### Sheets that contain hafnium: calculated ionisation energy and electron affinity

The table lists the ionisation energy and electron affinity of 12 sheets that contain hafnium, calculated with r2SCAN in VASP.

| crystal | ionisation energy (eV) | electron affinity (eV) |
|---|---|---|
| Zr2HfS6 | 6.8 | 5.2 |
| ZrHf2Se2S4 | 6.3 | 5.1 |
| Hf2Se3S | 6.1 | 4.9 |
| HfSn2Se5S | 6.3 | 5.6 |
| HfSn3Se2S6 | 6.6 | 5.8 |
| HfGeO3 | 6.1 | 2.9 |
| HfSnSe3S | 6.3 | 6.2 |
| ZrHfTeSe2S | 5.3 | 4.9 |
| HfSnO3 | 5.8 | 1.9 |
| Hf3SnSe2S6 | 6.5 | 6.0 |
| HfPt2SnS8 | 6.6 | 5.3 |
| HfS3 | 6.2 | 4.7 |

Zr2HfS6 shows the highest ionisation energy in the table, 6.8 eV, while ZrHfTeSe2S shows the lowest, 5.3 eV. As a tendency, the ionisation energy is higher for the crystals with a larger electron affinity. HfSnSe3S does not follow this tendency: its electron affinity is larger than that of Zr2HfS6 (6.2 eV compared with 5.2 eV), yet its ionisation energy is lower (6.3 eV compared with 6.8 eV).